# Overview of the calculated effective electron mass, effective hole mass and band gap of crystals of space group Imm2

Calculations with r2SCAN, carried out in VASP 6.6.1, provided the effective electron mass, effective hole mass and band gap of the 9 crystals of space group Imm2 given in the table. The crystal structures were relaxed beforehand with PBE. The mean atomic mass depends only on the chemical formula and is therefore not a result of the calculations.

| crystal | electron mass (mₑ) | hole mass (mₑ) | mean atomic mass (u) | band gap (eV) |
|---|---|---|---|---|
| Al2In3Sb3P2 | 0.1 | 0.121 | 82.6 | 0.5 |
| Al2GaSb3 | 0.2 | 0.144 | 81.5 | 1.0 |
| Al3Sb2As | 0.4 | 0.210 | 66.6 | 1.4 |
| Ga3In2AsP4 | 0.1 | 0.170 | 63.8 | 1.1 |
| Al6InAs6P | 0.4 | 0.300 | 54.1 | 1.6 |
| AlGaInP3 | 0.2 | 0.255 | 50.7 | 1.8 |
| Al6BAs6P | 0.3 | 0.301 | 46.7 | 1.2 |
| SrHfAl2O6 | 1.2 | 1.259 | 41.6 | 4.5 |
| BaZrAl2O6 | 1.5 | 1.305 | 37.9 | 3.8 |

Where the effective electron mass is larger, the effective hole mass is mostly larger too. An exception to this trend is Al3Sb2As: its effective electron mass is larger than that of Al6BAs6P (0.4 mₑ vs 0.3 mₑ), yet its effective hole mass is smaller (0.210 mₑ vs 0.301 mₑ). Averaged over the 5 crystals that contain phosphorus, the effective electron mass is 0.2 mₑ. For the other crystals, the average is 0.8 mₑ.